For 8 crystals that contain tellurium I calculated the effective hole mass and band gap with mBJ, running the calculations in VASP. The table lists the results. The geometries were relaxed with r2SCAN in a separate step before I ran these calculations.

| crystal | structure | hole mass (mₑ) | band gap (eV) |
|---|---|---|---|
| Cd2TeSe | P-4m2 | 0.348 | 1.615 |
| GaBiTeS2 | Imm2 | 1.643 | 1.548 |
| Cd2Hg2TeSeS2 | Amm2 | 0.292 | 0.601 |
| Mg3TeSe2 | P6_3mc | 0.665 | 2.930 |
| Mg2Cd2TeSeS2 | Amm2 | 0.613 | 2.370 |
| MgZn2Te3 | Imm2 | 0.380 | 2.660 |
| NaAuTe4 | P2/c | 0.668 | 0.774 |
| Ga4TeSeS2 | Ama2 | 0.539 | 0.530 |

The effective hole mass and the band gap do not follow each other in any clear way here. Averaged over the 5 crystals that contain selenium, the effective hole mass is 0.491 mₑ. For the rest it is 0.897 mₑ.